## A table of transverse speed of sound and lattice parameter a for crystals with the cubic perovskite structure

The table we put together listed the transverse speed of sound and lattice parameter a of 8 crystals with the cubic perovskite structure, all calculated with PBEsol in CP2K.

```
crystal,transverse speed of sound (km/s),a (Å)
BaSiO3,4.649,3.82
BaSnO3,3.662,4.19
SrPbO3,2.962,4.30
PbZrO3,3.252,4.17
BaGeO3,4.063,3.95
PbTiO3,3.483,3.94
BaTaO3,3.393,4.07
CsPbI3,1.237,6.31
```

Crystals whose transverse speed of sound was higher usually had a lattice parameter a that was smaller, with some exceptions. Take BaSnO3 and BaTaO3. BaSnO3 had a higher transverse speed of sound (3.662 km/s vs. 3.393 km/s) but a larger lattice parameter a (4.19 Å vs. 4.07 Å), which went against the trend. Down the group, BaSiO3 3.82 Å, BaGeO3 3.95 Å, BaSnO3 4.19 Å, each step gave a greater value of lattice parameter a than the one before.